**Maximum atomic spin moment, density of states near the Fermi level and work function of films that contain nickel**

The table below lists 6 films that contain nickel. For each crystal it gives the maximum atomic spin moment, density of states near the Fermi level and work function. All values were calculated with PBEsol in VASP 6.6.1.

| crystal | crystal structure | film | max. spin moment of an atom (μB) | DOS within 0.2 eV of the Fermi level (states/eV per atom) | work function (eV) |
|---|---|---|---|---|---|
| Fe2CoNi3B3(010) | – | 8 Å, Co at the surface | 2.0 | 0.8 | 4.3 |
| Fe2Ni3(100) | – | 7 Å, Fe at the surface | 2.9 | 1.1 | 4.4 |
| Co5Ni(001) | P2/m | 12.0 Å | 1.7 | 1.1 | 5.2 |
| Cr5Ni2(001) | – | 10 Å, Ni at the surface | 0.5 | 1.2 | 5.0 |
| Co5Ni2(110) | – | 9 Å, Ni at the surface | 1.7 | 1.2 | 4.6 |
| Ni3Pt2(001) | C2/m | 8.3 Å | 0.8 | 1.7 | 4.9 |

Now compare the density of states near the Fermi level with the maximum atomic spin moment. Crystals with a higher density of states near the Fermi level mostly have a smaller maximum atomic spin moment. This is a tendency, not a strict rule. Take Fe2Ni3(100) and Fe2CoNi3B3(010) as a counterexample. Their density of states near the Fermi level values are 1.1 states/eV per atom and 0.8 states/eV per atom. Their maximum atomic spin moment values are 2.9 μB and 2.0 μB. So Fe2Ni3(100) has the higher density of states near the Fermi level, but its maximum atomic spin moment is larger. Take the 3 crystals that contain cobalt. Their density of states near the Fermi level averages 1.0 states/eV per atom. The other crystals average 1.3 states/eV per atom. Let us start with the density of states near the Fermi level. Ni3Pt2(001) has the highest density of states near the Fermi level in the table, at 1.7 states/eV per atom. Fe2CoNi3B3(010) has the lowest, at 0.8 states/eV per atom.